### Computed volume per atom and density for a set of crystals that contain tellurium

Table 1 gives calculated values of volume per atom and density for 17 crystals that contain tellurium. The calculations used MACE-MPA-0+D3(BJ) and were run in MACE. The mean atomic mass is included for reference. It is obtained from the formula rather than computed.

```
crystal,volume per atom (Å³),density (g/cm³),mean atomic mass (u)
Mo2TeSe3 (P3m1),21.3,7.22,93
Bi2Sb2TeSe3S2 (Pm),27.6,6.55,109
BiSb3Te3SeS2 (Cm),28.4,6.42,110
Mo2TeS3 (P-3m1),19.0,6.05,69
Zn3Cd2HgTe6 (P3m1),31.8,6.03,116
ZnCd3TeSe2S (Cm),27.7,5.40,90
TeSe3O12 (P-1),10.9,5.32,35
In4Te2SeS (Pm),32.3,5.31,103
In4TeSe2S (P3m1),30.5,5.29,97
In8Te2Se3S3 (P3m1),30.3,5.17,94
Sc2TeSe2 (R3m),24.3,5.13,75
MgZn2Te3 (P3m1),30.2,4.92,90
K2LaYTe4 (C2/m),36.1,4.69,102
As2TeS2 (I4_1md),26.3,4.32,68
MgMnTe2 (P-4m2),32.2,4.31,84
P8TeSe11 (P1),25.4,4.07,62
TeH5C9ClO (P-1),12.6,2.26,17
```

At 36.1 Å³, the volume per atom of K2LaYTe4 is the largest in the set. At 10.9 Å³, that of TeSe3O12 is the smallest. Where the volume per atom is larger, the mean atomic mass is usually higher as well. MgMnTe2 runs against this tendency when compared with Bi2Sb2TeSe3S2. Its volume per atom is larger, with 32.2 Å³ as opposed to 27.6 Å³. Its mean atomic mass, however, is lower, with 84 u as opposed to 109 u.